**Crystals that contain germanium: densities**

The table lists densities for 16 crystals that contain germanium, calculated with MS2 in GPAW 26.7.0. Mean atomic mass comes from the formula, not from the calculations.

| crystal | structure | mean atomic mass (u) | density (g/cm³) |
|---|---|---|---|
| Li2GeTe3 | Imm2 | 78.2 | 4.3 |
| HfGe | zinc blende | 125.6 | 7.6 |
| Si5Ge | P3m1 | 35.5 | 2.9 |
| GeSnSe4 | I-4 | 84.5 | 4.6 |
| Ni3RuSi2Ge2 | Pm | 59.8 | 7.7 |
| GeS | rock salt | 52.3 | 4.5 |
| SiGeSn2 | P-4m2 | 84.5 | 5.1 |
| AlGeP | P3m1 | 43.5 | 3.4 |
| Ge3C | P-4m2 | 57.5 | 5.6 |
| RuGe | CsCl type | 86.8 | 10.7 |
| GeSn | Pmma | 95.7 | 5.6 |
| Mg4SiGe | P4/mmm | 33.0 | 2.6 |
| TaGe | Cmmm | 126.8 | 11.2 |
| Mg2Ge2SbAs2P | C2 | 62.1 | 4.1 |
| NbGe | zinc blende | 82.8 | 5.7 |
| Ge5Sn | P3m1 | 80.3 | 5.4 |

TaGe has the highest density in the table, 11.2 g/cm³, and Mg4SiGe the lowest, 2.6 g/cm³. As a rule, the entries with higher mean atomic masses also show higher densities.

Counterexample: GeSnSe4, mean atomic mass 84.5 u, density 4.6 g/cm³, against Ni3RuSi2Ge2, mean atomic mass 59.8 u, density 7.7 g/cm³. The mean atomic mass is higher for GeSnSe4, the density lower. GeSnSe4 has the heavier atoms but is the less dense of the two. Its atoms take up more room: 30.3 Å³ per atom against 12.8 Å³ for Ni3RuSi2Ge2. Density is mean atomic mass over volume per atom, so the larger volume outweighs the extra mass. Likewise, Li2GeTe3 has a higher mean atomic mass than Ge3C, with 78.2 u against 57.5 u, but a lower density, with 4.3 g/cm³ against 5.6 g/cm³. The lower density of Li2GeTe3 comes from the room its atoms take up. Its volume per atom is 30.0 Å³, compared with 16.9 Å³ for Ge3C, and this more than offsets the heavier atoms. HfGe and TaGe have nearly the same mean atomic mass, 125.6 u and 126.8 u, but clearly different densities, 7.6 g/cm³ and 11.2 g/cm³.